# Table of surface energy, minimum direct gap and electron affinity for films with (11-20) faces

We calculated the surface energy, minimum direct gap and electron affinity of 11 films with (11-20) faces with PBEsol, using Quantum ESPRESSO 7.5. The results are listed below.

\begin{tabular}{lrrrrr}
\hline
crystal & crystal structure & film & surface energy (J/m²) & minimum direct gap (eV) & electron affinity (eV) \\
\hline
Mg3TeSeS(11-20) & P3m1 & 10.6 Å & 0.403 & 2.1 & 3.45 \\
Al2SbP(11-20) & R3m & 8.2 Å & 0.630 & 1.2 & 4.32 \\
ZrZnO3(11-20) & R3c & 5.3 Å & 1.275 & 3.0 & 3.69 \\
TaCuO3(11-20) & R-3c & 7.8 Å & 1.086 & 1.4 & 4.34 \\
Zn3CdO4(11-20) & P3m1 & 6.6 Å & 0.850 & 1.1 & 4.87 \\
LiYS2(11-20) & R-3m & 7.7 Å & 0.933 & 2.2 & 2.92 \\
Al4SbAs2P(11-20) & R3m & 10.2 Å & 0.708 & 0.8 & 4.64 \\
Ge2SnSe2S(11-20) & P3m1 & 7.9 Å & 0.295 & 0.9 & 4.01 \\
TiSiC2(11-20) & P6\_3mc & 8.1 Å & 2.176 & 0.6 & 3.72 \\
Be3HgSe2S2(11-20) & R3m & 9.1 Å & 0.177 & 1.5 & 3.94 \\
YCuO2(11-20) & R-3m & 7.0 Å & 1.010 & 2.4 & 1.87 \\
\hline
\end{tabular}

- There is a tendency for the minimum direct gap to be smaller when the electron affinity is larger.
- The tendency does not hold for TaCuO3(11-20) and TiSiC2(11-20). Although TaCuO3(11-20) has a larger electron affinity (4.34 eV against 3.72 eV), its minimum direct gap of 1.4 eV is larger than the 0.6 eV of TiSiC2(11-20).
- ZrZnO3(11-20) is another exception: it has the larger electron affinity (3.69 eV against 2.92 eV for LiYS2(11-20)), yet its minimum direct gap is larger (3.0 eV against 2.2 eV).